**Calculated defect formation energy and density of states near the Fermi level of point defects in crystals that contain bismuth**

Here are 17 point defects in crystals that contain bismuth with their defect formation energy and density of states near the Fermi level. Every value comes from a PBEsol calculation run in VASP 6.6.1.

```
crystal,crystal structure,defect,defect formation energy (eV),DOS within 0.4 eV of the Fermi level (states/eV per atom)
La2BiO2,I4/mmm,"O interstitial, cell of 26 atoms",-2.615,0.14
Ba6Bi3O2,I4/mmm,"O interstitial, cell of 34 atoms",-2.282,0.61
NaBi,P4/mmm,"O interstitial, cell of 33 atoms",-2.093,0.38
Pd3Bi2S2,R-3m,"Pd vacancy, cell of 27 atoms",0.214,0.41
RuBiO3,R3c,"Bi-on-Ru antisite, cell of 30 atoms",0.489,0.44
InAu3BiSb,P2_1/m,"Bi vacancy, cell of 23 atoms",0.534,0.41
SnBi,Imm2,"Bi vacancy, +2.4% biaxial strain in the (100) plane, cell of 31 atoms",0.769,0.54
AlGaBi2,P3m1,"Bi-on-Ga antisite, cell of 36 atoms",0.877,0.14
Ga2InBiP2,P3m1,"Bi-on-Ga antisite (next to 3 Bi and 1 P), cell of 24 atoms",1.131,0.15
Lu2AgIrBi2,R3m,"Ir vacancy, cell of 23 atoms",1.356,0.23
Cu2SnBi,P-6m2,"Bi-on-Cu antisite, cell of 32 atoms",1.464,0.34
Cu3AuSn2Bi2,P3m1,"Bi interstitial, cell of 33 atoms",1.877,0.35
Nb3Bi,Pm-3n,"Nb vacancy, cell of 31 atoms",2.150,0.71
TaBiSN2,P-6m2,"Bi vacancy, cell of 29 atoms",2.171,0.34
In2Ni6BiSb,Pmm2,"In vacancy (site 2 of 2), cell of 29 atoms",2.795,0.69
La2BiSb,R-3m,"Sb vacancy, cell of 27 atoms",3.151,0.34
YBi,rock salt,"Y vacancy, cell of 31 atoms",3.873,0.29
```

In this table, defect formation energy and density of states near the Fermi level show no clear connection. Split the table in two. The 3 crystals that contain oxygen average -1.469 eV in defect formation energy, the others 1.448 eV. With 2.150 eV and 2.171 eV, the Nb vacancy in Nb3Bi and the Bi vacancy in TaBiSN2 are almost twins in defect formation energy. Their density of states near the Fermi level is another matter: 0.71 states/eV per atom for the Nb vacancy in Nb3Bi, 0.34 states/eV per atom for the Bi vacancy in TaBiSN2. These are neutral defects, and any atom added or removed is exchanged with its pure element.